Films that contain hafnium: surface energy, work function and density of states near the Fermi level

The table below lists the surface energy, work function and density of states near the Fermi level of 14 films that contain hafnium, as calculated with PBEsol in Quantum ESPRESSO 7.5.

```
crystal           crystal structure    film  surface energy (J/m²)  work function (eV)  DOS within 0.2 eV of the Fermi level (states/eV per atom)
HfTa2O6(11-20)                P-3m1   3.6 Å                    0.7               3.358                                                       0.19
HfNbC2(10-10)                  R-3m   3.7 Å                    3.1               3.309                                                       0.32
Hf4C3N(11-20)                  R-3m   6.5 Å                    3.7               3.349                                                       0.32
Zr3HfNbN5(010)                 Imm2   6.8 Å                    1.6               2.427                                                       0.37
Zr2HfN3(110)                 I4/mmm   9.1 Å                    1.7               2.196                                                       0.38
Zr2Hf2C3N(11-20)               R-3m   4.9 Å                    3.7               3.498                                                       0.47
HfTiNb2C4(010)                 C2/m   6.3 Å                    3.6               3.881                                                       0.50
HfSn(001)                     P2_13   8.4 Å                    1.3               3.965                                                       0.75
HfAl2(10-10)               P6_3/mmc   4.5 Å                    1.8               3.948                                                       0.80
Zr2HfTiN2(010)                 Amm2  11.4 Å                    2.4               3.402                                                       0.81
HfTi3N2(010)                   Amm2   7.0 Å                    2.4               3.656                                                       0.84
Hf4NiP(101)                  P4/mcc   4.0 Å                    2.0               3.771                                                       0.94
ZrHf(10-10)                    R-3m   6.3 Å                    1.8               3.772                                                       1.26
HfTiSi(001)                    Cmcm   6.4 Å                    1.7               3.957                                                       1.33
```

The table shows a broad tendency for the density of states near the Fermi level to follow the work function: where the work function is larger, the density of states near the Fermi level is usually higher too. HfTa2O6(11-20) departs from this trend. Its work function is larger than that of Zr2HfN3(110) (3.358 eV against 2.196 eV), yet its density of states near the Fermi level is lower (0.19 states/eV per atom against 0.38 states/eV per atom). A similar exception is presented by HfSn(001) and Hf4NiP(101). Of the two, HfSn(001) has the larger work function (3.965 eV and 3.771 eV, respectively), while its density of states near the Fermi level of 0.75 states/eV per atom is nonetheless lower than the value of 0.94 states/eV per atom obtained for Hf4NiP(101). The mean density of states near the Fermi level is 0.40 states/eV per atom among the 4 crystals that contain carbon and 0.77 states/eV per atom among those that do not. Although the work function of HfAl2(10-10) (3.948 eV) is close to that of HfTiSi(001) (3.957 eV), their density of states near the Fermi level differs markedly: 0.80 states/eV per atom against 1.33 states/eV per atom.